### Values of density, volume per atom and formation energy for crystals of space group Cm

This table contains calculated density, volume per atom and formation energy for 17 crystals of space group Cm. Method: MACE-MPA-0. Code: MACE 0.3.16. Unlike the other columns, the mean atomic mass requires no calculation beyond the formula.

\begin{tabular}{lrrrr}
\hline
crystal & mean atomic mass (u) & density (g/cm³) & volume per atom (Å³) & formation energy (eV/atom) \\
\hline
GaSn11 & 114.63 & 6.88 & 27.662 & 0.035 \\
MnFe5Ge2Sn2 & 71.68 & 7.90 & 15.076 & -0.017 \\
Nb3Co3Ni5 & 68.09 & 8.93 & 12.656 & -0.189 \\
WMoAs2P2 & 81.93 & 8.57 & 15.881 & -0.252 \\
NiPd2RuSi8 & 49.77 & 5.42 & 15.255 & -0.277 \\
AlGa3In2P6 & 54.30 & 3.96 & 22.742 & -0.377 \\
Mg2Ge2Te3Se2S & 76.67 & 4.78 & 26.625 & -0.422 \\
AlGa2PN2 & 37.57 & 4.43 & 14.086 & -0.512 \\
Zn4Cd2Te3S3 & 80.44 & 5.01 & 26.678 & -0.560 \\
Co5Pt3Si8 & 69.04 & 8.78 & 13.052 & -0.602 \\
Zr3NbMo2N6 & 53.54 & 7.68 & 11.570 & -0.989 \\
ZnGeO3 & 37.20 & 5.41 & 11.424 & -1.576 \\
ZrSiN2O & 32.66 & 3.67 & 14.789 & -1.723 \\
ZrHf4Ti3O4 & 84.40 & 9.77 & 14.352 & -1.789 \\
Na3LiC2O6 & 16.33 & 2.18 & 12.411 & -1.885 \\
Mg3SnO4 & 31.95 & 3.82 & 13.900 & -2.341 \\
YAl2GaO6 & 30.86 & 4.41 & 11.615 & -2.908 \\
\hline
\end{tabular}

Of the crystals listed, ZrHf4Ti3O4 has the highest density (9.77 g/cm³) and Na3LiC2O6 the lowest (2.18 g/cm³). The table shows a broad positive relation between mean atomic mass and density: a higher mean atomic mass usually accompanies a higher density. The trend does not hold for GaSn11 relative to Nb3Co3Ni5: mean atomic mass 114.63 u against 68.09 u, density 6.88 g/cm³ against 8.93 g/cm³. The crystal with the higher mean atomic mass thus has the lower density. The atoms of GaSn11 take up more room than those of Nb3Co3Ni5, at 27.662 Å³ against 12.656 Å³ per atom. For this reason GaSn11 is the less dense of the two, even though its atoms are heavier. Another exception concerns Mg2Ge2Te3Se2S and Zr3NbMo2N6. Although Mg2Ge2Te3Se2S has a higher mean atomic mass than Zr3NbMo2N6 (76.67 u against 53.54 u), its density is lower: 4.78 g/cm³ against 7.68 g/cm³. The lower density of Mg2Ge2Te3Se2S compared with Zr3NbMo2N6, in spite of heavier atoms, is due to the room the atoms take up. The volume per atom is 26.625 Å³ in Mg2Ge2Te3Se2S and 11.570 Å³ in Zr3NbMo2N6. Within the table, the 3 crystals that contain aluminium show a mean density of 4.27 g/cm³, compared with 6.34 g/cm³ for those that do not. Such calculations leave open whether all of these crystals can be made. A part of them exists only on paper.